### Point defects in crystals that contain gallium: calculated defect formation energy and maximum shift of a host atom

Calculations with r2SCAN in the unnamed plane-wave code give the defect formation energy and maximum shift of a host atom listed below for 17 point defects in crystals that contain gallium.

| crystal | crystal structure | defect | defect formation energy (eV) | max. shift of a host atom (Å) |
|---|---|---|---|---|
| GaAlAs2 | I-42d | Ga-on-Al antisite, cell of 40 atoms | 0.34 | 0.003 |
| GaAlSb2 | P3m1 | Al-on-Ga antisite, cell of 36 atoms | -0.09 | 0.011 |
| Ga3As2P | I-4m2 | As-on-P antisite, cell of 30 atoms | 0.10 | 0.064 |
| Al4Ga3AsP6 | R3m | Cu interstitial, cell of 57 atoms | 2.08 | 0.069 |
| Ga2InP3 | P6_3mc | Ga-on-P antisite (next to 4 Ga), cell of 36 atoms | 2.60 | 0.079 |
| Al2GaIn2P5 | R3m | Al vacancy (site 2 of 2), cell of 29 atoms | 5.33 | 0.094 |
| Ga7Pt3 | Im-3m | Pt vacancy, cell of 39 atoms | 2.63 | 0.163 |
| Ga3InSb3As | Amm2 | Cu interstitial, cell of 33 atoms | 1.39 | 0.173 |
| Sc3AlGaN5 | Cm | Sc vacancy (site 3 of 3), cell of 29 atoms | 9.62 | 0.199 |
| YGa3Pt | I-4m2 | Y-on-Pt antisite, cell of 25 atoms | 2.60 | 0.200 |
| Ga2AsP | P-4m2 | As-on-Ga antisite, cell of 32 atoms | 2.65 | 0.208 |
| GaInS2 | – | S vacancy (next to 3 In), sheet, cell of 35 atoms | 2.09 | 0.288 |
| Ga6As3P2N | Cm | Ga vacancy (site 2 of 6), cell of 35 atoms | 4.16 | 0.368 |
| Ga2Se3 | I4_1md | Se-on-Ga antisite, cell of 40 atoms | 4.53 | 0.485 |
| Ga4CdO7 | C2/c | Ga vacancy (site 2 of 2), cell of 23 atoms | 10.05 | 0.548 |
| Ga2In3As5 | Imm2 | As vacancy (next to 3 Ga and 1 In), cell of 29 atoms | 3.19 | 0.934 |
| GaIn4P5 | R3m | In interstitial, cell of 31 atoms | 3.10 | 1.205 |

The defect formation energy broadly follows the maximum shift of a host atom: where the maximum shift of a host atom is larger, the defect formation energy is mostly higher too. The tendency does not hold for every pair. For the S vacancy in GaInS2, the maximum shift of a host atom is larger than for the Al vacancy in Al2GaIn2P5 (0.288 Å and 0.094 Å), but the defect formation energy is lower (2.09 eV and 5.33 eV). The tendency is also not followed by the In interstitial in GaIn4P5 relative to the Sc vacancy in Sc3AlGaN5. At 1.205 Å, the maximum shift of a host atom of the In interstitial in GaIn4P5 is larger than that of the Sc vacancy in Sc3AlGaN5 (0.199 Å), whereas the defect formation energy of the In interstitial in GaIn4P5, at 3.10 eV, is lower than that of the Sc vacancy in Sc3AlGaN5, at 9.62 eV. Although the maximum shift of a host atom of the Sc vacancy in Sc3AlGaN5 (0.199 Å) is close to that of the Y-on-Pt antisite in YGa3Pt (0.200 Å), their defect formation energy differs clearly: 9.62 eV against 2.60 eV.

The defect energies are for neutral defects, with atoms exchanged with the pure elements.